Calculations with PET-MAD-S 1.6 in UPET yield the Poisson's ratio and elastic constant C11 of the 8 crystals of two elements in the table. Unlike the other columns, the mean atomic mass is fixed by the formula alone.

| crystal | mean atomic mass (u) | Poisson's ratio | C11 (GPa) |
|---|---|---|---|
| SiGe (R3) | 50 | 0.195 | 154.1 |
| MgS (rock salt) | 28 | 0.224 | 153.0 |
| GaSb (wurtzite) | 96 | 0.235 | 95.1 |
| AlAs (rock salt) | 51 | 0.256 | 172.8 |
| LiGa2 (P6/mmm) | 49 | 0.267 | 132.7 |
| Nb8Au (I4/mmm) | 104 | 0.378 | 196.1 |
| CdS (wurtzite) | 72 | 0.388 | 83.5 |
| SrBi3 (Cu3Au type) | 179 | 0.403 | 51.2 |

Of the crystals listed, SrBi3 has the highest Poisson's ratio, at 0.403, and SiGe the lowest Poisson's ratio, at 0.195. Crystals with a higher mean atomic mass tend to have a higher Poisson's ratio as well. A counterexample is GaSb, whose mean atomic mass of 96 u is higher than the 49 u of LiGa2, while its Poisson's ratio, 0.235, is lower than the 0.267 found for LiGa2.